Mean nearest-neighbour distance and work function of films with (010) faces

The table below lists the mean nearest-neighbour distance and work function of 6 films with (010) faces, calculated with r2SCAN in the unnamed code.

| crystal | crystal structure | film | mean nearest-neighbour distance (Å) | work function (eV) |
|---|---|---|---|---|
| UReB4(010) | Cmmm | 4.6 Å | 1.999 | 3.23 |
| Hf2NbVN4(010) | Cm | 6.2 Å | 2.024 | 3.46 |
| TiAl4Co(010) | Amm2 | 3.9 Å | 2.438 | 4.35 |
| WMoSi2Ge2(010) | Amm2 | 4.6 Å | 2.526 | 4.44 |
| NiPdGe2(010) | P2_1/m | 5.3 Å | 2.342 | 4.49 |
| NiCuAgSn(010) | P2_1/m | 8.6 Å | 2.593 | 4.60 |

NiCuAgSn(010) has the largest work function in the table, at 4.60 eV, and UReB4(010) the smallest, at 3.23 eV. As a rule, the work function and the mean nearest-neighbour distance go up together here, though not in every case. It does not hold for NiPdGe2(010) and TiAl4Co(010). Here the crystal with the larger work function, NiPdGe2(010) (4.49 eV against 4.35 eV), is also the one whose mean nearest-neighbour distance is smaller (2.342 Å against 2.438 Å).